**Results for crystals that contain tungsten: density and volume per atom**

The table lists the density and volume per atom of 9 crystals that contain tungsten, calculated with PET-MAD-S 1.6+D3(BJ) in UPET. The mean atomic mass column is derived from each formula rather than computed.

| crystal | density (g/cm³) | volume per atom (Å³) | mean atomic mass (u) |
|---|---|---|---|
| Ca3WO6 (R-3) | 4.8 | 13.7 | 40.0 |
| LiWSbO6 (Imma) | 5.1 | 14.7 | 45.4 |
| Sr2MgWO6 (P4/mcc) | 6.4 | 12.4 | 47.9 |
| W3MoS8 (Pmm2) | 7.0 | 17.9 | 75.3 |
| W2Mo2Se3S5 (Cm) | 7.0 | 18.8 | 79.7 |
| WMoSe3S (P2_1/m) | 7.6 | 20.1 | 91.5 |
| WMoSe3S (P3m1) | 7.6 | 19.9 | 91.5 |
| Ba2ZnWO6 (Fm-3m) | 7.8 | 13.3 | 62.0 |
| W2MoSi4Ge2 (C2) | 9.8 | 13.6 | 80.1 |

Of all entries, W2MoSi4Ge2 reaches the highest density (9.8 g/cm³) and Ca3WO6 the lowest (4.8 g/cm³). Crystals with a higher mean atomic mass mostly have a higher density as well.

Compare W2Mo2Se3S5 with Ba2ZnWO6: the mean atomic mass is 79.7 u against 62.0 u, while the density is 7.0 g/cm³ against 7.8 g/cm³, so W2Mo2Se3S5 has the lower density despite the higher mean atomic mass. Volume per atom explains why W2Mo2Se3S5 is less dense than Ba2ZnWO6. It is 18.8 Å³ for W2Mo2Se3S5 and 13.3 Å³ for Ba2ZnWO6. With density defined as mean atomic mass over volume per atom, this outweighs the heavier atoms of W2Mo2Se3S5.